### Crystals of space group P-3m1: formation energy, Debye temperature, elastic constant C13 and elastic constant C33

In this example, 15 crystals of space group P-3m1 are compared. Their formation energy, Debye temperature, elastic constant C13 and elastic constant C33 were calculated with PET-OMat-S, using UPET.

| crystal | formation energy (eV/atom) | elastic Debye temperature (K) | C13 (GPa) | C33 (GPa) |
|---|---|---|---|---|
| CaMg2P2 | -0.9725 | 494 | 28 | 94.31 |
| AuRhSn2 | -0.3453 | 219 | 58 | 213.48 |
| SnPb2S3 | -0.5083 | 224 | 43 | 74.35 |
| Ga2PbH2 | 0.2091 | 157 | 27 | 36.97 |
| ZrTaN2 | -1.1760 | 516 | 205 | 498.25 |
| AlGa2Co2 | -0.3215 | 432 | 72 | 281.35 |
| Ti3Al2Mo | -0.3584 | 418 | 74 | 235.75 |
| Hf2TiCrN4 | -1.2098 | 541 | 159 | 500.18 |
| Ta2NbGe3 | 0.0393 | 257 | 132 | 159.56 |
| Mn2Fe | 0.0304 | 427 | 44 | 311.47 |
| FeHgSb2 | 0.1498 | 189 | 25 | 80.90 |
| YAl2SiGe | -0.4002 | 387 | 50 | 114.89 |
| ZrW2N3 | -0.4975 | 382 | 300 | 408.26 |
| ZrSi2N3 | -0.5752 | 778 | 84 | 459.28 |
| HfRuN2 | -0.4891 | 402 | 221 | 480.19 |

For ZrW2N3, the elastic constant C13 is highest in the table, at 300 GPa. For FeHgSb2, it is lowest, at 25 GPa. In general, the elastic constant C13 tends to be higher where the elastic constant C33 is higher. This is a tendency, not a strict rule.

An exception to this tendency is formed by Mn2Fe and Ta2NbGe3. The elastic constant C33 of Mn2Fe is higher (311.47 GPa against 159.56 GPa), yet its elastic constant C13 (44 GPa) is lower than that of Ta2NbGe3 (132 GPa). A second case of this kind is given by Hf2TiCrN4 and ZrW2N3. The elastic constant C33 is 500.18 GPa for Hf2TiCrN4 and 408.26 GPa for ZrW2N3, so it is higher for Hf2TiCrN4. The elastic constant C13, however, is 159 GPa for Hf2TiCrN4 and 300 GPa for ZrW2N3, which means that it is lower for Hf2TiCrN4. For the 5 crystals that contain nitrogen, the elastic constant C13 averages 194 GPa. The remaining crystals average 55 GPa.